This entry collects density of states near the Fermi level and maximum atomic spin moment of 10 single layers, each obtained with r2SCAN+rVV10 in VASP. The crystal structures were relaxed beforehand with rev-vdW-DF2.

| crystal | DOS within 0.2 eV of the Fermi level (states/eV per atom) | max. spin moment of an atom (μB) |
|---|---|---|
| FeI2 | 0.887 | 3.50 |
| FeBr2 | 0.812 | 3.58 |
| FeTe | 0.538 | 2.59 |
| MnFeP2S6 | 0.414 | 4.33 |
| CrTe2 | 0.409 | 3.04 |
| CoMoSe2S2 | 0.366 | 1.14 |
| HfCrTe2S2 | 0.317 | 2.94 |
| MoSn2S6 | 0.232 | 1.42 |
| TaCrTe4 | 0.182 | 3.08 |
| MnOF | 0.172 | 3.79 |

The table gives no sign of a systematic relation between maximum atomic spin moment and density of states near the Fermi level.